We calculated maximum atomic spin moment and density of states near the Fermi level for 9 point defects in crystals that contain nickel. The method was vdW-DF-cx and the program was SIESTA. The results are collected in the table below. The crystal structures were relaxed beforehand with PBEsol, a different method from the one used for these values.

| crystal | crystal structure | defect | max. spin moment of an atom (μB) | DOS within 0.4 eV of the Fermi level (states/eV per atom) |
|---|---|---|---|---|
| MnFe2Ni6Pt3 | Pmm2 | 16.7% Li | 3.5 | 0.808 |
| Fe4Ni7Pt5 | Cmm2 | 20% Ir | 3.1 | 0.994 |
| Fe2Ni3Pt3 | P4mm | 16.7% Au | 3.1 | 0.977 |
| HfTi2NiSi4 | Pm | 12.5% Mn | 2.0 | 0.562 |
| TaNi5 | F-43m | Fe-doped, cell of 24 atoms | 2.5 | 0.939 |
| Fe3CoNi8 | Pmmm | 6.25% Al | 2.9 | 0.862 |
| MnNiP | P-62m | 11.1% Se | 2.3 | 0.677 |
| Fe7Co4Ni3 | P4/mmm | 14.3% Zn | 2.7 | 0.963 |
| HfCoNiSi2 | C2/m | Co-on-Hf antisite, cell of 30 atoms | 0.3 | 0.656 |

Most crystals with a higher density of states near the Fermi level also have a larger maximum atomic spin moment. This is a tendency, not a strict rule. Not every pair fits. Compare Fe7Co4Ni3 with 14.3% Zn (density of states near the Fermi level 0.963 states/eV per atom, maximum atomic spin moment 2.7 μB) with MnFe2Ni6Pt3 with 16.7% Li (density of states near the Fermi level 0.808 states/eV per atom, maximum atomic spin moment 3.5 μB). The density of states near the Fermi level is higher for Fe7Co4Ni3 with 14.3% Zn, and yet the maximum atomic spin moment is smaller.